### Point defects in crystals that contain tungsten and their calculated maximum shift of a host atom, outward shift of the neighbours, density of states near the Fermi level and defect formation energy

We take 9 point defects in crystals that contain tungsten and compare their maximum shift of a host atom, outward shift of the neighbours, density of states near the Fermi level and defect formation energy, calculated with r2SCAN+rVV10 using the unnamed plane-wave code.

```
crystal     crystal structure                                                                        defect  max. shift of a host atom (Å)  mean outward shift of neighbours (Å)  DOS within 0.4 eV of the Fermi level (states/eV per atom)  defect formation energy (eV)
NbW2MoS8                P-6m2                                             S-on-W antisite, cell of 36 atoms                          0.184                                 0.095                                                      0.276                          6.41
NbWSe4                  P-6m2  Se-on-W antisite, −2.4% biaxial strain in the (0001) plane, cell of 24 atoms                          0.162                                 0.098                                                      0.547                          5.28
NbW3Se8                 P-6m2                                     W vacancy (site 2 of 2), cell of 35 atoms                          0.058                                 0.031                                                      0.445                          5.13
TaW3Te4Se4               P3m1                                    Se vacancy (site 3 of 4), cell of 35 atoms                          1.774                                 0.507                                                      0.339                          3.46
W2Mo2Te7Se                 Pm                                    Te vacancy (site 5 of 7), cell of 23 atoms                          0.122                                −0.042                                                      0.336                          2.89
TaWSe2S2                 P3m1                                   Se vacancy (next to 3 Ta), cell of 23 atoms                          0.396                                 0.167                                                      0.193                          2.42
WMoC                 P2_12_12                                                   W vacancy, cell of 23 atoms                          0.131                                −0.064                                                      0.474                          2.29
ZrHfTi2W8                P3m1              W-on-Ti antisite (next to 3 Ti, 12 W and 1 Zr), cell of 36 atoms                          0.011                                −0.004                                                      0.510                          1.11
TaWMo2S8                 Pmm2                             Ta-on-Mo antisite (site 1 of 2), cell of 24 atoms                          0.040                                 0.025                                                      0.285                         −0.50
```

Looking at outward shift of the neighbours, the range runs from −0.064 Å for the W vacancy in WMoC up to 0.507 Å for the Se vacancy in TaW3Te4Se4. On the whole, the crystals with a larger maximum shift of a host atom are also the ones with a larger outward shift of the neighbours.

The W vacancy in WMoC breaks this: its maximum shift of a host atom is larger than that of the Ta-on-Mo antisite in TaWMo2S8, 0.131 Å against 0.040 Å, yet its outward shift of the neighbours is smaller, −0.064 Å against 0.025 Å. Split the table: the 3 crystals that contain tantalum average 0.233 Å in outward shift of the neighbours, the remaining ones 0.019 Å. We treat the defects as neutral, with energies for atoms exchanged with the pure elements.